For 7 crystals of space group Pmm2, the volume per atom and Fermi velocity were calculated with optB86b-vdW using VASP 6.6.1, and the table gives the results. The mean atomic mass is not a calculated result but follows from the formula.

```
crystal   volume per atom (Å³)  mean atomic mass (u)  mean Fermi velocity (×10⁵ m/s)
AgIrW2                  15.438                   167                            3.94
Ag3As                   17.708                   100                            7.20
TiTaCu2                 14.666                    89                            3.75
TiNbCu2                 14.675                    67                            3.81
NiPdSiGe                13.892                    66                            6.21
VWC2                     9.863                    65                            2.89
TiVCu2                  13.222                    56                            3.37
```

Of all entries, Ag3As reaches the largest volume per atom (17.708 Å³) and VWC2 the smallest (9.863 Å³). Where the volume per atom is larger, the mean atomic mass is usually higher too.

Ag3As and AgIrW2 run against this tendency: Ag3As has the larger volume per atom (17.708 Å³ against 15.438 Å³), yet its mean atomic mass is lower, 100 u against 167 u. In the series TiVCu2 13.222 Å³, TiNbCu2 14.675 Å³, TiTaCu2 14.666 Å³, one element moves down a group, but the volume per atom does not change in one direction.